Using PBEsol as implemented in the unnamed code, we computed the shear modulus, Poisson's ratio, electron–phonon coupling constant and c-axis phonon-limited resistivity at 300 K of 11 crystals of space group P3m1, and the table shows them side by side.

```
crystal,shear modulus (GPa),Poisson's ratio,electron–phonon coupling λ,c-axis phonon-limited resistivity at 300 K (μΩ cm)
Hf2TaC2N,193.0,0.222,0.7,30.9
V3Ga2WC2,129.3,0.236,0.3,72.2
TaNbMoP3,134.0,0.243,0.3,25.9
HfNbCN,164.9,0.261,0.3,15.5
ZrNbCN,160.2,0.262,0.3,13.4
ZrHfNb2N4,169.0,0.264,0.6,39.3
HfNbN,117.4,0.279,0.2,26.3
TaVC,127.5,0.281,0.2,22.9
In3NiPd,50.0,0.303,0.2,11.2
Al2CuPt,43.4,0.357,0.3,7.1
InAgAu2,19.6,0.418,0.3,8.2
```

A higher shear modulus generally goes with a lower Poisson's ratio here, although individual crystals may not follow it. The rule does not hold for every pair. ZrHfNb2N4 has a higher shear modulus than V3Ga2WC2 (169.0 GPa against 129.3 GPa), yet a higher Poisson's ratio (0.264 against 0.236).